Calculated formation energy, transverse speed of sound and elastic constant C33 of crystals of two elements

Calculations with MACE-MPA-0 in MACE provided the formation energy, transverse speed of sound and elastic constant C33 of 9 crystals of two elements, which are summarized in the table below.

| crystal | structure | formation energy (eV/atom) | transverse speed of sound (km/s) | C33 (GPa) |
|---|---|---|---|---|
| TiAl | P4/mmm | -0.42 | 4.295 | 172.1 |
| MnFe2 | P-3m1 | 0.05 | 3.191 | 308.3 |
| Co2Ir | I4/mmm | 0.07 | 3.137 | 372.4 |
| ScZn5 | P6/mmm | -0.21 | 2.857 | 180.1 |
| CuRu | R-3m | 0.30 | 2.744 | 318.4 |
| TiO2 | P3_221 | -3.18 | 2.660 | 58.4 |
| V5Mo3 | P4/mmm | -0.10 | 2.579 | 404.8 |
| NiS | NiAs type | -0.27 | 2.256 | 245.9 |
| ThPd3 | P6_3/mmc | -0.95 | 2.044 | 204.3 |

The formation energy ranges from -3.18 eV/atom for TiO2 to 0.30 eV/atom for CuRu. When the crystals are compared pairwise, the one with the higher formation energy mostly has the higher elastic constant C33 too. Not every pair follows the rule. For CuRu the formation energy is 0.30 eV/atom and for V5Mo3 it is -0.10 eV/atom, yet the elastic constant C33 of CuRu (318.4 GPa) is lower than that of V5Mo3 (404.8 GPa).